## Density and volume per atom for a set of crystals that contain oxygen

The following table gathers 17 crystals that contain oxygen, together with their density and volume per atom as calculated at the r2SCAN+rVV10 level in the unnamed plane-wave code. The column with the mean atomic mass is derived from the formula and does not come from the calculations.

| crystal | structure | mean atomic mass (u) | density (g/cm³) | volume per atom (Å³) |
|---|---|---|---|---|
| HfO2 | P6_3mc | 70.16 | 9.1 | 12.8 |
| HfO2 | CdI2 type | 70.16 | 8.5 | 13.7 |
| ZnO | CsCl type | 40.69 | 7.4 | 9.2 |
| SnO | NiAs type | 67.35 | 7.0 | 16.0 |
| NiO | rock salt | 37.35 | 6.8 | 9.1 |
| SnO2 | P6_3mc | 50.24 | 6.5 | 12.8 |
| Cu2O | Pn-3m | 47.70 | 6.3 | 12.6 |
| ZrO2 | P4_2/nmc | 41.07 | 6.1 | 11.2 |
| Ba2HfO4 | P4/mmm | 73.88 | 6.1 | 20.2 |
| TeO2 | P2_12_12_1 | 53.20 | 5.8 | 15.1 |
| Cu2SiO3 | P-6m2 | 33.86 | 5.5 | 10.1 |
| Mg2ZnO3 | Immm | 27.00 | 4.8 | 9.4 |
| V2O5 | P2_1/m | 25.98 | 3.9 | 11.1 |
| CaO | CsCl type | 28.04 | 3.8 | 12.1 |
| SiO2 | CdI2 type | 20.03 | 3.6 | 9.3 |
| MgO2 | Pa-3 | 18.77 | 3.3 | 9.3 |
| Li2O | Pn-3m | 9.96 | 1.4 | 11.7 |

If you plot the mean atomic mass against the volume per atom, most points follow a rising trend, so a larger volume per atom usually means a higher mean atomic mass. Not every pair follows the trend. Compare Li2O and ZnO: the volume per atom is 11.7 Å³ for Li2O and 9.2 Å³ for ZnO, while the mean atomic mass is 9.96 u and 40.69 u, so here the mean atomic mass is lower for the crystal whose volume per atom is larger. Grouping the crystals gives the following means for the volume per atom: 15.6 Å³ for the 3 that contain hafnium, and 11.4 Å³ for the remainder.